Computed elastic constant C11 and estimated Vickers hardness of selected crystals of space group I-4m2 that contain phosphorus

This table reports calculated elastic constant C11 and estimated Vickers hardness for 8 crystals of space group I-4m2 that contain phosphorus. The calculations used PBEsol in Quantum ESPRESSO 7.5.

```
crystal    C11 (GPa)  estimated Vickers hardness (GPa)
Ga2BP3         201.4                             10.30
AlIn2AsP2      122.7                              5.04
B3PN2          615.1                             38.34
In3SbP2         97.5                              3.97
GaB2P3         279.8                             15.19
GaIn2P3        128.0                              5.61
In2BP3         141.9                              6.07
AlGa2PN2       277.9                             11.65
```

Ordered by elastic constant C11, the crystals fall in exactly the same sequence as when ordered by estimated Vickers hardness. The mean elastic constant C11 is 122.5 GPa among the 4 crystals that contain indium and 343.6 GPa among the remainder.